# Density, formation energy and mean nearest-neighbour distance of crystals of space group Pmma

In the table below, 11 crystals of space group Pmma are listed together with their density, formation energy and mean nearest-neighbour distance, which were calculated with HSE06 using the unnamed plane-wave code.

```json
[
  {"crystal": "IrW", "density (g/cm³)": 21.2, "formation energy (eV/atom)": -0.33, "mean nearest-neighbour distance (Å)": 2.71},
  {"crystal": "IrMo", "density (g/cm³)": 16.5, "formation energy (eV/atom)": -0.35, "mean nearest-neighbour distance (Å)": 2.70},
  {"crystal": "RuW", "density (g/cm³)": 16.3, "formation energy (eV/atom)": 0.10, "mean nearest-neighbour distance (Å)": 2.66},
  {"crystal": "CuW", "density (g/cm³)": 14.8, "formation energy (eV/atom)": 0.48, "mean nearest-neighbour distance (Å)": 2.61},
  {"crystal": "TaMoN2", "density (g/cm³)": 12.5, "formation energy (eV/atom)": -0.68, "mean nearest-neighbour distance (Å)": 2.17},
  {"crystal": "RuMo", "density (g/cm³)": 11.4, "formation energy (eV/atom)": 0.10, "mean nearest-neighbour distance (Å)": 2.65},
  {"crystal": "ZrTaN2", "density (g/cm³)": 11.2, "formation energy (eV/atom)": -1.44, "mean nearest-neighbour distance (Å)": 2.23},
  {"crystal": "CoMo", "density (g/cm³)": 10.4, "formation energy (eV/atom)": 0.48, "mean nearest-neighbour distance (Å)": 2.55},
  {"crystal": "VWB4", "density (g/cm³)": 9.4, "formation energy (eV/atom)": -0.41, "mean nearest-neighbour distance (Å)": 1.92},
  {"crystal": "ZrHfTiAlN", "density (g/cm³)": 7.5, "formation energy (eV/atom)": -1.04, "mean nearest-neighbour distance (Å)": 2.31},
  {"crystal": "SrCaGe2O6", "density (g/cm³)": 5.7, "formation energy (eV/atom)": -2.26, "mean nearest-neighbour distance (Å)": 2.03}
]
```

A higher density tends to go with a larger mean nearest-neighbour distance in this table. This does not hold for TaMoN2 and CoMo. The density of TaMoN2 is higher (12.5 g/cm³ against 10.4 g/cm³), but its mean nearest-neighbour distance is smaller (2.17 Å against 2.55 Å).